We calculated mean nearest-neighbour distance and density for 7 crystals of space group Imm2 that contain arsenic with PET-OMat-S, using UPET, and put the results in the table below. The mean atomic mass follows directly from the chemical formula, so no calculation was needed for it.

| crystal | mean nearest-neighbour distance (Å) | density (g/cm³) | mean atomic mass (u) |
|---|---|---|---|
| In2BSbAs2 | 2.33 | 5.6 | 85 |
| Al3As2P | 2.42 | 3.2 | 44 |
| Ga3Sb2As | 2.56 | 5.2 | 88 |
| Ga5Sb3As2 | 2.57 | 5.2 | 86 |
| In5As4P | 2.64 | 5.2 | 90 |
| Eu2MnCrAs4 | 2.70 | 7.1 | 89 |
| SbAsTe2Se | 2.87 | 6.1 | 106 |

Roughly speaking, crystals with a higher mean atomic mass tend to have a larger mean nearest-neighbour distance too. One exception is In2BSbAs2 against Al3As2P: In2BSbAs2 has the higher mean atomic mass (85 u versus 44 u), but its mean nearest-neighbour distance is smaller, 2.33 Å versus 2.42 Å. The largest mean nearest-neighbour distance in the table belongs to SbAsTe2Se, at 2.87 Å, and the smallest to In2BSbAs2, at 2.33 Å.

These calculations don't show which of the crystals can be made. A few of them are known only on paper.